### Results for sheets that contain oxygen: ionisation energy and electron affinity

This entry records the ionisation energy and electron affinity of 7 sheets that contain oxygen. The values came from LDA calculations run in GPAW. Before these runs, the structures had been relaxed using r2SCAN.

```
crystal   ionisation energy (eV)  electron affinity (eV)
PbO                          5.0                    2.37
Sb2S2O                       5.6                    3.74
SnO                          5.7                    2.75
Ge3Sb2O9                     6.6                    2.54
SbAsO4                       7.0                    3.24
CdMoTeO6                     8.3                    5.10
CdMoSO6                      8.9                    6.15
```

A larger electron affinity tended to go with a higher ionisation energy in this table. Sb2S2O and Ge3Sb2O9 were one exception. Although Sb2S2O had the larger electron affinity (3.74 eV, against 2.54 eV for Ge3Sb2O9), its ionisation energy of 5.6 eV was lower than the 6.6 eV of Ge3Sb2O9. The ionisation energy ranged from 5.0 eV for PbO up to 8.9 eV for CdMoSO6.